Calculated values of the outward shift of the neighbours and defect formation energy are reported for 6 zinc vacancies. UPET was used throughout, with PET-OMat-S+D3(BJ) as the method.

| crystal | crystal structure | defect | mean outward shift of neighbours (Å) | defect formation energy (eV) |
|---|---|---|---|---|
| ZnTe | P6_3mc | Zn vacancy (site 2 of 2), cell of 31 atoms | -0.176 | 1.2 |
| ZnS | wurtzite | Zn vacancy, cell of 35 atoms | -0.086 | 2.4 |
| Zn3CdS4 | P3m1 | Zn vacancy (site 2 of 3), cell of 31 atoms | -0.078 | 3.8 |
| MgZnCl4 | P2/m | Zn vacancy, cell of 23 atoms | 0.064 | 5.3 |
| Mg2ZnO3 | P-3m1 | Zn vacancy, +3% biaxial strain in the (0001) plane, cell of 23 atoms | 0.096 | 5.3 |
| Mg3ZnO4 | C2/m | Zn vacancy, cell of 31 atoms | 0.102 | 5.3 |

On the whole, crystals with a higher defect formation energy are found to have a larger outward shift of the neighbours. Averaged over the 3 crystals that contain magnesium, the outward shift of the neighbours is 0.087 Å. For the rest of the table, the average is -0.113 Å.

All defects are neutral, and their energies refer to atoms exchanged with the pure elements.